For 6 crystals of three elements I ran PBE calculations in GPAW 26.7.0. The table shows the resulting density of states near the Fermi level and Fermi velocity. The average atomic mass is fixed by the formula, so it doesn't depend on the calculations.

```
crystal  structure  DOS within 0.2 eV of the Fermi level (states/eV per atom)  mean atomic mass (u)  mean Fermi velocity (×10⁵ m/s)
LiMg2Ga    Heusler                                                      0.291                  31.3                            7.01
NaAuHg       P-6m2                                                      0.298                 140.2                            9.70
In2TeC        R-3m                                                      0.345                  92.3                            7.87
TaAgW2        Cmm2                                                      0.602                 164.1                            4.76
Ti2AlAs       Imm2                                                      0.887                  49.4                            2.36
ZrWGe2       P-6m2                                                      0.918                 105.1                            3.65
```

I see a tendency for a higher Fermi velocity to come with a lower density of states near the Fermi level, with a few entries that don't follow it. It doesn't hold for every pair. For NaAuHg I get a Fermi velocity of 9.70 ×10⁵ m/s and a density of states near the Fermi level of 0.298 states/eV per atom, for LiMg2Ga a Fermi velocity of 7.01 ×10⁵ m/s and a density of states near the Fermi level of 0.291 states/eV per atom, so NaAuHg has the higher Fermi velocity but its density of states near the Fermi level is higher. I get the highest Fermi velocity for NaAuHg, 9.70 ×10⁵ m/s, and the lowest Fermi velocity for Ti2AlAs, 2.36 ×10⁵ m/s.